This table contains 8 crystals that contain chlorine. Their density, band gap and volume per atom were computed with LDA in CP2K.

| crystal | density (g/cm³) | band gap (eV) | volume per atom (Å³) |
|---|---|---|---|
| Cs2NaLaBr2Cl4 (I4/mmm) | 3.8 | 4.66 | 32.27 |
| CsRbScTlCl6 (F-43m) | 3.7 | 3.01 | 30.65 |
| Cs2AgSbCl6 (Fm-3m) | 4.1 | 0.87 | 28.36 |
| Cs2SnCl6 (Fm-3m) | 3.9 | 2.22 | 27.98 |
| Rb2AgSbCl6 (Fm-3m) | 3.6 | 0.85 | 27.90 |
| Rb2SnCl6 (Fm-3m) | 3.6 | 2.02 | 26.03 |
| CuCl2 (fluorite) | 4.2 | 0.00 | 17.84 |
| ZrTiN2Cl2 (Pmm2) | 3.9 | 0.95 | 17.10 |

In most cases, the band gap is larger where the volume per atom is larger. The tendency is not followed by Cs2AgSbCl6 and Rb2SnCl6. Although the volume per atom of Cs2AgSbCl6 is larger (28.36 Å³ against 26.03 Å³), its band gap is smaller than that of Rb2SnCl6 (0.87 eV against 2.02 eV).

Measured band gaps are usually larger than those calculated with LDA.